Computed band gaps across crystals that contain selenium

Calculations with PBE in GPAW 26.7.0 give the band gaps shown here. The set holds 14 crystals that contain selenium. Each crystal structure was first relaxed with r2SCAN+D3(BJ), then used in these calculations. The mean atomic mass is not a calculated result. It follows from the formula.

```
crystal             mean atomic mass (u)  band gap (eV)
ZrHf3Se3S5 (Cm)                    85.33          0.489
ReSnSe2S2 (P3m1)                   87.83          0.000
HfSeS (P3m1)                       96.51          0.752
NbMo3Se8 (Pmm2)                    84.38          0.000
YTaSe6 (Pm)                        92.96          0.000
BiSbTe2Se (P2_1/m)                132.98          0.147
WMoSe2S2 (P3m1)                    83.64          0.503
W2Se3S (Pmn2_1)                   106.11          0.950
TaWTe2Se2 (P3m1)                  129.66          0.000
Mo4Te3SeS4 (Pm)                    81.15          0.764
TiSn3Se8 (P2/m)                    86.31          0.000
Ta2W2TeSe7 (Cm)                   117.50          0.000
Ga2In6Te3Se5 (Pm)                 100.38          0.232
Zr2Sn2SeS7 (P3m1)                  60.27          0.334
```

No clear link between band gap and mean atomic mass appears here. Group the crystals by whether they contain sulfur. There are 7 that do, with a mean band gap of 0.542 eV. The others have a mean of 0.054 eV.